Below are calculated change in volume per atom and distance to the site's neighbours for 8 iron-doped crystals. The values come from PBE calculations run in VASP.

<table>
<tr><th>crystal</th><th>crystal structure</th><th>defect</th><th>change in volume (%)</th><th>mean distance to neighbours (Å)</th></tr>
<tr><td>Al4CuPt</td><td>I422</td><td>Fe-doped, cell of 24 atoms</td><td>-1.1</td><td>2.949</td></tr>
<tr><td>CrAl5</td><td>P6_322</td><td>Fe-doped, cell of 36 atoms</td><td>-0.3</td><td>2.744</td></tr>
<tr><td>Cu2Sb</td><td>P4/nmm</td><td>Fe-doped, cell of 24 atoms</td><td>-0.2</td><td>2.712</td></tr>
<tr><td>Al3In3As5P</td><td>P3m1</td><td>Fe-doped, cell of 36 atoms</td><td>-0.4</td><td>2.455</td></tr>
<tr><td>AlGa5As5P</td><td>Pm</td><td>Fe-doped, cell of 24 atoms</td><td>-1.0</td><td>2.382</td></tr>
<tr><td>KNiF3</td><td>cubic perovskite</td><td>Fe-doped, cell of 30 atoms</td><td>1.4</td><td>2.038</td></tr>
<tr><td>MgAlInO4</td><td>R3m</td><td>Fe-doped, cell of 28 atoms</td><td>0.6</td><td>2.002</td></tr>
<tr><td>GaAlN2</td><td>Pmc2_1</td><td>Fe-doped, cell of 32 atoms</td><td>0.1</td><td>1.981</td></tr>
</table>

The largest distance to the site's neighbours belongs to Fe-doped Al4CuPt and the smallest distance to the site's neighbours to Fe-doped GaAlN2. Crystals with a larger distance to the site's neighbours tend to have a smaller change in volume per atom. The trend does not hold for Fe-doped CrAl5 compared with Fe-doped AlGa5As5P. With a distance to the site's neighbours of 2.744 Å against 2.382 Å, Fe-doped CrAl5 still has the larger change in volume per atom, -0.3 % against -1.0 %.